## Computed density and lattice parameter a for a set of crystals with the cubic Laves structure

We compute the density and lattice parameter a of 11 crystals with the cubic Laves structure with MACE-MPA-0, using MACE, and collect the results in the table below. Unlike the other columns, the mean atomic mass is not a calculated result. It follows from the formula alone.

```
crystal  mean atomic mass (u)  density (g/cm³)  a (Å)
FeNi2                    57.7              8.0  6.612
TiNi2                    55.1              7.2  6.725
Cr2Mo                    66.6              8.4  6.806
HfCo2                    98.8             12.1  6.881
HfNi2                    98.6             11.8  6.933
ZrNi2                    69.5              8.3  6.950
NbCr2                    65.6              7.7  6.965
LuNi2                    97.5             10.9  7.083
TiW2                    138.5             13.2  7.482
Li2Mg                    12.7              1.1  7.814
KAs2                     63.0              4.3  8.346
```

No systematic connection between density and lattice parameter a appears in these data. We split the table into the 5 crystals that contain nickel and the others. Their mean lattice parameter a is 6.861 Å and 7.382 Å, respectively.